We calculated the formation energy and lattice parameter a of 7 crystals of space group P4/m that contain tin with SevenNet-0, using SevenNet 0.13.0, and collect the results here.

| crystal | formation energy (eV/atom) | a (Å) |
|---|---|---|
| Ni4CuSn5 | 0.03 | 7.40 |
| La4InSnPb4 | −0.58 | 8.18 |
| La4InSi4Sn | −0.73 | 7.51 |
| La4InGe4Sn | −0.83 | 7.67 |
| HfSnPb2O6 | −2.02 | 5.80 |
| Sr4Zr2SnPbO12 | −2.62 | 5.85 |
| Sr2HfSnO6 | −2.85 | 5.77 |

In this table, La4InSnPb4 has the largest lattice parameter a, at 8.18 Å, and Sr2HfSnO6 the smallest, at 5.77 Å. On the whole, a larger lattice parameter a goes with a higher formation energy, but not in every case. One exception is La4InGe4Sn, with a lattice parameter a of 7.67 Å and a formation energy of −0.83 eV/atom, compared with Ni4CuSn5, with a lattice parameter a of 7.40 Å and a formation energy of 0.03 eV/atom. Its lattice parameter a is larger, but its formation energy is lower. Averaged over the 3 crystals that contain oxygen, the lattice parameter a is 5.81 Å. For the rest of the table it is 7.69 Å.